Calculations with LDA in VASP were carried out for 6 crystals of four elements, and the resulting effective hole mass, effective electron mass and minimum direct gap are tabulated below. Relaxation of the crystal structures had been carried out with HSE06 in advance.

| crystal | structure | hole mass (mₑ) | electron mass (mₑ) | minimum direct gap (eV) |
|---|---|---|---|---|
| GaBiTeO6 | P312 | 0.60 | 0.48 | 2.5 |
| SrAlGaSe4 | P4/nbm | 0.70 | 0.32 | 1.9 |
| ScTaPb2O6 | I4/m | 0.74 | 0.29 | 2.3 |
| Mg2AlAgS4 | I-42m | 1.66 | 0.23 | 2.4 |
| Zn2GaNO2 | Cmc2_1 | 0.47 | 0.15 | 1.1 |
| Zn4BeTe2Se3 | Imm2 | 0.22 | 0.10 | 1.0 |

A tendency is seen for the minimum direct gap to be larger in crystals whose effective electron mass is larger. An exception is SrAlGaSe4: its effective electron mass is larger than that of Mg2AlAgS4 (0.32 mₑ against 0.23 mₑ), yet its minimum direct gap is smaller (1.9 eV against 2.4 eV).